We calculated the density, band gap and volume per atom of 17 crystals that contain magnesium with r2SCAN, using VASP, and collected the results in the table below. The mean atomic mass is not a calculated result. It follows from the formula.

```
crystal              density (g/cm³)  mean atomic mass (u)  band gap (eV)  volume per atom (Å³)
SrMg (P4/mmm)                  2.516                  56.0            0.0                 36.93
Mg2GaPt (F-43m)                8.136                  78.4            0.0                 15.99
MgHg7Se2S6 (P3m1)              6.958                 111.2            0.0                 26.53
MgCu2O3 (Pmmn)                 5.561                  33.2            0.0                  9.92
MgSn3C4N8 (R-3m)               3.822                  33.8            0.9                 14.68
Mg2Zn3CdTe2Se4 (Cm)            4.793                  77.4            1.3                 26.80
Mg2Zn3CdO6 (Pmmm)              6.099                  37.8            1.6                 10.28
Mg3As2 (P4_2/nmc)              3.131                  44.6            1.7                 23.63
Mg5HgTe6 (Cm)                  4.428                  90.6            2.1                 34.00
Mg2CdWO6 (Imm2)                4.897                  44.1            2.1                 14.95
MgInSiN3 (Cc)                  4.806                  34.9            2.5                 12.05
Mg4ZnSe2S3 (Imm2)              2.974                  41.7            3.1                 23.27
Na4Mg2SeS3 (Pmm2)              2.071                  31.6            3.2                 25.32
Mg5ZnO6 (P4/mmm)               4.196                  23.6            3.6                  9.33
Mg3WO6 (R-3)                   5.386                  35.3            3.7                 10.87
Mg2SO (P4/mmm)                 2.918                  24.2            4.0                 13.75
MgB2H8 (P4_2nm)                0.964                   4.9            5.8                  8.45
```

Crystals with a larger volume per atom tend to have a higher mean atomic mass as well. Compare Na4Mg2SeS3 and Mg2Zn3CdO6. The volume per atom is 25.32 Å³ for Na4Mg2SeS3 and 10.28 Å³ for Mg2Zn3CdO6, so Na4Mg2SeS3 has the larger volume per atom. Still, its mean atomic mass of 31.6 u is lower than the 37.8 u of Mg2Zn3CdO6. The 6 crystals that contain oxygen have a mean volume per atom of 11.52 Å³, the rest one of 22.51 Å³. The largest volume per atom belongs to SrMg (36.93 Å³), the smallest volume per atom to MgB2H8 (8.45 Å³).